Crystals that contain copper: calculated maximum zone-centre phonon frequency without LO shift and mean nearest-neighbour distance

Here are the maximum zone-centre phonon frequency without LO shift and mean nearest-neighbour distance I got for 7 crystals that contain copper. All values were calculated in MACE 0.3.16 with MACE-MPA-0.

| crystal | structure | max. phonon at Γ, no LO shift (cm⁻¹) | mean nearest-neighbour distance (Å) |
|---|---|---|---|
| ZrCu | CsCl type | 133 | 2.83 |
| CaCu2SnSe4 | I-42m | 215 | 2.53 |
| CoNiCu2 | P4mm | 249 | 2.49 |
| AlCu2W | Heusler | 261 | 2.59 |
| AlNiCuRu | F-43m | 279 | 2.53 |
| Al2Ni2CuAg | Amm2 | 355 | 2.46 |
| MgHfCu2O4 | P-3m1 | 729 | 1.88 |

- Crystals with a higher maximum zone-centre phonon frequency without LO shift mostly had a smaller mean nearest-neighbour distance.
- One exception was AlCu2W: its maximum zone-centre phonon frequency without LO shift was higher than that of CaCu2SnSe4 (261 cm⁻¹ against 215 cm⁻¹), yet its mean nearest-neighbour distance was larger (2.59 Å against 2.53 Å).
- In terms of mean nearest-neighbour distance, ZrCu was at the top with 2.83 Å and MgHfCu2O4 at the bottom with 1.88 Å.